# Calculated mean nearest-neighbour distance and formation energy of crystals that contain gold

Listed are 8 crystals that contain gold and their mean nearest-neighbour distance and formation energy. The calculations used PBEsol and were carried out in VASP. The mean atomic mass is not a calculated result. It follows from the chemical formula.

| crystal | structure | mean nearest-neighbour distance (Å) | mean atomic mass (u) | formation energy (eV/atom) |
|---|---|---|---|---|
| Au5PdSn6 | P-3m1 | 2.79 | 150.3 | -0.270 |
| CaHfAu2Sn4 | P4/mmm | 3.07 | 135.9 | -0.389 |
| CdAu3Sn | P3m1 | 2.78 | 164.4 | -0.131 |
| CuAuAs | P4/nmm | 2.47 | 111.8 | 0.149 |
| Ag2Au2Pt | P2/c | 2.82 | 161.0 | -0.035 |
| Cs2AuBiI6 | P4/mmm | 3.17 | 143.3 | -0.937 |
| AuSbSe2 | P3m1 | 2.58 | 119.2 | 0.077 |
| RbAuTe | Pmma | 2.95 | 136.7 | -0.617 |

Among these crystals, CuAuAs has the highest formation energy (0.149 eV/atom) and Cs2AuBiI6 the lowest formation energy (-0.937 eV/atom). Where the formation energy is higher, the mean nearest-neighbour distance is mostly smaller. Compare CaHfAu2Sn4 with RbAuTe. With -0.389 eV/atom against -0.617 eV/atom, CaHfAu2Sn4 has the higher formation energy. Its mean nearest-neighbour distance, however, is larger, at 3.07 Å against 2.95 Å.